Point defects in crystals that contain tellurium: calculated maximum shift of a host atom, outward shift of the neighbours and maximum atomic spin moment

The table below lists the maximum shift of a host atom, outward shift of the neighbours and maximum atomic spin moment of 8 point defects in crystals that contain tellurium, all of which were calculated with PBEsol in the unnamed plane-wave code.

<table>
<tr><th>crystal</th><th>crystal structure</th><th>defect</th><th>max. shift of a host atom (Å)</th><th>mean outward shift of neighbours (Å)</th><th>max. spin moment of an atom (μB)</th></tr>
<tr><td>WTe2</td><td>–</td><td>W-on-Te antisite, sheet, cell of 36 atoms</td><td>0.269</td><td>0.24</td><td>0.7</td></tr>
<tr><td>Pb2TeSe</td><td>P-1</td><td>Pb-on-Se antisite, cell of 32 atoms</td><td>0.149</td><td>0.07</td><td>0.0</td></tr>
<tr><td>WTeSe</td><td>–</td><td>W-on-Te antisite, sheet, cell of 36 atoms</td><td>0.184</td><td>0.00</td><td>0.7</td></tr>
<tr><td>YSiTe3</td><td>–</td><td>Si-on-Te antisite, sheet, cell of 40 atoms</td><td>0.117</td><td>-0.02</td><td>0.5</td></tr>
<tr><td>RuTe2</td><td>Pa-3</td><td>Ru-on-Te antisite, cell of 24 atoms</td><td>0.160</td><td>-0.16</td><td>0.9</td></tr>
<tr><td>MnZnAl4Te8</td><td>C2</td><td>Al vacancy (site 2 of 2), cell of 27 atoms</td><td>0.502</td><td>-0.29</td><td>3.8</td></tr>
<tr><td>MnCdTe2</td><td>Cm</td><td>Te vacancy (next to 1 Cd and 3 Mn), cell of 31 atoms</td><td>1.281</td><td>-0.40</td><td>4.2</td></tr>
<tr><td>Ga2FeTe4</td><td>P-42m</td><td>Ga vacancy, cell of 27 atoms</td><td>0.664</td><td>-0.48</td><td>2.9</td></tr>
</table>

On the whole, crystals with a larger maximum atomic spin moment also tend to have a larger maximum shift of a host atom, although the trend is not without exceptions. Against this trend, the Ru-on-Te antisite in RuTe2 combines a larger maximum atomic spin moment than the W-on-Te antisite in WTe2 (0.9 μB versus 0.7 μB) with a maximum shift of a host atom that is smaller (0.160 Å versus 0.269 Å). The largest maximum atomic spin moment in the table belongs to the Te vacancy in MnCdTe2 (4.2 μB), and the smallest to the Pb-on-Se antisite in Pb2TeSe (0.0 μB).